Mean nearest-neighbour distance, band gap and formation energy of crystals of space group R-3 from calculation

We calculate the mean nearest-neighbour distance, band gap and formation energy of 14 crystals of space group R-3 with r2SCAN+rVV10, using the unnamed plane-wave code, and collect the results in the table below.

| crystal | mean nearest-neighbour distance (Å) | band gap (eV) | formation energy (eV/atom) |
|---|---|---|---|
| ZnGeO3 | 1.8915 | 3.2 | -1.82 |
| Cd4SiGeSn2O12 | 1.9409 | 1.9 | -1.80 |
| Mg3TeO6 | 1.9469 | 4.0 | -2.40 |
| Y2ZnNiO6 | 1.9501 | 1.6 | -2.60 |
| ScGaO3 | 1.9616 | 4.9 | -2.99 |
| ZrZnO3 | 2.0352 | 4.5 | -2.83 |
| ScInO3 | 2.0731 | 3.9 | -2.89 |
| HfCdO3 | 2.0758 | 3.6 | -2.80 |
| NaBiO3 | 2.1376 | 1.7 | -1.32 |
| CdPbO3 | 2.1603 | 0.3 | -1.18 |
| Cu2ReCl6 | 2.2401 | 0.8 | -0.79 |
| Li2ReCl6 | 2.3873 | 1.7 | -1.45 |
| Ni2PtSe6 | 2.4034 | 0.0 | -0.37 |
| NiPt2Se6 | 2.4314 | 0.0 | -0.40 |

You can see a tendency for the mean nearest-neighbour distance to be smaller where the band gap is larger. Compare ScGaO3 and ZnGeO3: the band gap is 4.9 eV for ScGaO3 and 3.2 eV for ZnGeO3, while the mean nearest-neighbour distance is 1.9616 Å and 1.8915 Å. So ScGaO3 has the larger band gap but a larger mean nearest-neighbour distance. The mean nearest-neighbour distance is largest for NiPt2Se6, at 2.4314 Å, and smallest for ZnGeO3, at 1.8915 Å.